# Calculated elastic constant C13 and volume per atom across crystals of space group P-3m1

The table below lists elastic constant C13 and volume per atom for 8 crystals of space group P-3m1, all calculated with MACE-MPA-0 in MACE 0.3.16.

| crystal | C13 (GPa) | volume per atom (Å³) |
|---|---|---|
| LaTiAl2O6 | 145 | 11.67 |
| NiCu3Ir2 | 120 | 12.89 |
| Ti3Nb3C4 | 82 | 13.06 |
| GaIn3Cu4O8 | 84 | 13.64 |
| Ba2MnSnO6 | 18 | 15.69 |
| NaLiSn4O6 | 6 | 16.79 |
| Ag3IBr2 | 33 | 26.43 |
| SrCd2Sb2 | 25 | 31.39 |

Looking at the elastic constant C13, LaTiAl2O6 sits at the top with 145 GPa, while NaLiSn4O6 is at the bottom with 6 GPa. As a rule, crystals with a larger volume per atom here have a lower elastic constant C13, though not every pair follows it. The tendency does not hold for Ag3IBr2 compared with Ba2MnSnO6. Although the volume per atom of Ag3IBr2 is larger, at 26.43 Å³ against 15.69 Å³, its elastic constant C13 of 33 GPa is higher than the 18 GPa of Ba2MnSnO6. NaLiSn4O6 and SrCd2Sb2 form one more exception. Although SrCd2Sb2 has the larger volume per atom (31.39 Å³, compared with 16.79 Å³ for NaLiSn4O6), the elastic constant C13 of SrCd2Sb2 is higher, at 25 GPa against 6 GPa.